Listed here are density, transverse speed of sound and longitudinal speed of sound for 8 crystals of space group P31m. They were obtained from calculations with UPET at the PET-OMat-S level.

| crystal | density (g/cm³) | transverse speed of sound (km/s) | longitudinal speed of sound (km/s) |
|---|---|---|---|
| Al6AsN5 | 3.49 | 5.1 | 8.90 |
| Al3GaB2P6 | 2.83 | 4.7 | 7.96 |
| Ga6PN5 | 5.51 | 4.1 | 6.93 |
| Al2In3BN6 | 5.55 | 3.8 | 6.91 |
| MgCd3Cu2O6 | 5.62 | 1.8 | 4.65 |
| NiCu3Pt2Ir3 | 16.43 | 2.4 | 4.60 |
| Ga6Sb3As2P | 5.06 | 2.5 | 4.27 |
| AlGa5Sb6 | 5.09 | 2.3 | 3.99 |

In this table the density is highest for NiCu3Pt2Ir3 and lowest for Al3GaB2P6, with values of 16.43 g/cm³ and 2.83 g/cm³. Crystals with a higher transverse speed of sound tend to have a lower density, though not in every case.

Ga6PN5 and Ga6Sb3As2P do not follow this tendency. Ga6PN5 has the higher transverse speed of sound (4.1 km/s against 2.5 km/s), but its density (5.51 g/cm³) is higher than that of Ga6Sb3As2P (5.06 g/cm³). A mean density of 4.24 g/cm³ is found for the 4 crystals that contain aluminium, and one of 8.15 g/cm³ for the rest.